Table of net spin moments per atom for crystals that contain oxygen

The table lists the net spin moments per atom of 9 crystals that contain oxygen, calculated with rSCAN in VASP. The crystal structures come from an earlier relaxation with PBEsol. The mean atomic mass does not come from the calculations. It follows directly from the formula.

```
crystal            structure  mean atomic mass (u)  net moment per atom (μB)
NaCrO2                  R-3m                  26.7                     0.750
MgCr4NiO8              F-43m                  29.9                     1.005
TiFeO3                   R3c                  30.3                     0.800
MoO2                fluorite                  42.6                     0.667
EuTiO3      cubic perovskite                  49.6                     1.386
CdCuO2                  P3m1                  52.0                     0.240
Li2Ta3MnO8               R3m                  52.8                     0.314
Sr2HfRuO6               I4/m                  55.1                     0.200
TaFePb2O6               Pmna                  74.7                     0.476
```

The net spin moment per atom ranges from 0.200 μB for Sr2HfRuO6 up to 1.386 μB for EuTiO3. In general, where the mean atomic mass is higher, the net spin moment per atom is smaller. The trend fails for EuTiO3 against NaCrO2: EuTiO3 leads in mean atomic mass (49.6 u against 26.7 u), but its net spin moment per atom is larger (1.386 μB against 0.750 μB).